### Films that contain tin: mean nearest-neighbour distance and surface energy

The table lists the mean nearest-neighbour distance and surface energy of 12 films that contain tin. All values were calculated with SevenNet-0 in SevenNet.

\begin{tabular}{lrrrr}
\hline
crystal & crystal structure & film & mean nearest-neighbour distance (Å) & surface energy (J/m²) \\
\hline
Mg2SiSnN4(100) & I-4 & 7.1 Å & 1.86 & 2.505 \\
Ni3Sn(0001) & P6\_3/mmc & 10.5 Å & 2.54 & 1.199 \\
BeSnP2(110) & I-42d & 7.6 Å & 2.24 & 0.724 \\
Cu2AgSn(100) & P2\_1/m & 10.0 Å & 2.64 & 0.617 \\
Li3ZnSn(11-20) & R3m & 6.8 Å & 2.72 & 0.553 \\
CuSn(10-10) & NiAs type & 7.3 Å & 2.57 & 0.512 \\
CuAu3Sn4(100) & C2/m & 10.8 Å & 2.69 & 0.492 \\
SnPb4Se3S2(11-20) & R-3m & 6.5 Å & 2.78 & 0.359 \\
SnP(001) & rock salt & 16.8 Å & 2.71 & 0.280 \\
Sn3Te2Se(10-10) & P-3m1 & 11.3 Å & 2.96 & 0.212 \\
AuPtSn8(010) & C222 & 17.6 Å & 2.82 & 0.170 \\
SnPb2SeS2(010) & Cm & 4.3 Å & 2.70 & 0.122 \\
\hline
\end{tabular}

- The mean nearest-neighbour distance of Sn3Te2Se(10-10) is the largest in this set, at 2.96 Å. At the other end, Mg2SiSnN4(100) has a mean nearest-neighbour distance of 1.86 Å.
- Crystals with a larger mean nearest-neighbour distance tend to have a lower surface energy. The trend is not strict.
- Compare SnPb4Se3S2(11-20) with SnPb2SeS2(010). The mean nearest-neighbour distance is 2.78 Å for SnPb4Se3S2(11-20) and 2.70 Å for SnPb2SeS2(010). The surface energy, however, is 0.359 J/m² for SnPb4Se3S2(11-20) and 0.122 J/m² for SnPb2SeS2(010), so that of SnPb4Se3S2(11-20) is higher.